## Project table of films that contain lead with band gap, electron affinity and ionisation energy

What follows are 13 films that contain lead with their band gap, electron affinity and ionisation energy. Every value comes from our own PBE calculations in CP2K. We did not relax the structures again here. They come from an earlier relaxation with PBEsol.

| crystal | crystal structure | film | band gap (eV) | electron affinity (eV) | ionisation energy (eV) |
|---|---|---|---|---|---|
| PbI2(001) | rutile | 4.7 Å | 2.536 | 3.579 | 6.1 |
| Pb2SeS(11-20) | R-3m | 4.2 Å | 1.652 | 3.105 | 4.8 |
| Pb5TeSe2S2(11-20) | R-3m | 4.3 Å | 1.495 | 3.218 | 4.7 |
| Pb5Se2S3(11-20) | R-3m | 8.5 Å | 1.176 | 3.449 | 4.6 |
| Pb5Se3S2(100) | I4/mmm | 8.5 Å | 1.054 | 3.469 | 4.5 |
| Pb4TeSe2S(110) | P4mm | 6.1 Å | 1.054 | 3.279 | 4.3 |
| Pb2Bi2Te5(010) | Cm | 6.3 Å | 0.981 | 3.208 | 4.2 |
| Pb6TeSe2S3(100) | C2/m | 12.8 Å | 0.909 | 3.512 | 4.4 |
| Pb5TeS4(110) | I4/m | 13.4 Å | 0.822 | 3.456 | 4.3 |
| CdPbSe2(100) | Pmn2_1 | 6.1 Å | 0.759 | 4.129 | 4.9 |
| Pb3Te2Se(10-10) | P-3m1 | 7.7 Å | 0.565 | 3.998 | 4.6 |
| PbO2(100) | Pbcn | 7.6 Å | 0.455 | 7.346 | 7.8 |
| PbS2(100) | I4/mcm | 12.1 Å | 0.297 | 4.389 | 4.7 |

No crystal in the table has an electron affinity above that of PbO2(100) (7.346 eV) or below that of Pb2SeS(11-20) (3.105 eV). There is a rough trend in the table: a larger band gap mostly comes with a smaller electron affinity.

For PbI2(001) and Pb2Bi2Te5(010) the rule breaks down. The band gap is 2.536 eV for PbI2(001) and 0.981 eV for Pb2Bi2Te5(010), while the electron affinity is 3.579 eV for PbI2(001) and 3.208 eV for Pb2Bi2Te5(010), so the electron affinity of PbI2(001) is larger. If we take only the 8 crystals that contain sulfur, the electron affinity averages 3.485 eV. Over the remaining crystals it averages 4.452 eV.